# Table of crystals that contain cadmium with refractive index at 589 nm, extinction coefficient at 589 nm and volume per atom

The table below lists the refractive index at 589 nm, extinction coefficient at 589 nm and volume per atom of 8 crystals that contain cadmium, all calculated with PBEsol in VASP 6.6.1.

```
crystal    structure  refractive index at 589 nm  extinction coefficient at 589 nm  volume per atom (Å³)
Mg5CdO6        P-6m2                        1.95                               0.1                 11.99
GaCd2AgO4       Aem2                        2.01                               0.5                 14.82
ZnCdC2N4        R-3m                        2.40                               0.0                 11.78
Ba3CdO4         Amm2                        2.43                               0.3                 19.56
CdS        rock salt                        3.62                               0.1                 19.74
CdSiP2         P-4m2                        3.84                               0.4                 20.99
CdSnSe          Cmme                        3.86                               4.9                 25.06
Mg7CdSi4       P-43m                        6.66                               1.7                 21.03
```

As a rough rule, crystals with a larger volume per atom here also tend to have a higher refractive index at 589 nm, though not in every case. For Mg5CdO6 and ZnCdC2N4, the volume per atom is 11.99 Å³ and 11.78 Å³, and the refractive index at 589 nm is 1.95 and 2.40. Here the crystal with the larger volume per atom has the lower refractive index at 589 nm, against the tendency. If you sort by refractive index at 589 nm, Mg7CdSi4 comes out on top with 6.66 and Mg5CdO6 at the bottom with 1.95.